Elemental crystals compared by volume per atom and density

Given: the volume per atom and density of 8 elemental crystals, as calculated with BLYP in the unnamed code.

```
crystal        volume per atom (Å³)  density (g/cm³)
Ni (P6_3/mmc)                 11.43            8.527
Ta (diamond)                  29.87           10.060
Bi (P6_3/mmc)                 34.40           10.087
Sr (P6_3/mmc)                 56.41            2.579
Sr (P6/mmm)                   56.92            2.556
K (fcc)                       75.93            0.855
Rb (I4/mmm)                   95.35            1.488
Rb (bcc)                      99.23            1.430
```

As a tendency, the volume per atom is smaller where the density is higher. Bi breaks this tendency: its density is higher than that of Ni (10.087 g/cm³ against 8.527 g/cm³), yet its volume per atom is larger (34.40 Å³ against 11.43 Å³). Density is mean atomic mass over volume per atom. For Bi the volume per atom is larger than for Ni, but the mean atomic mass, 209 u against 59 u, is larger by more, so Bi is the denser.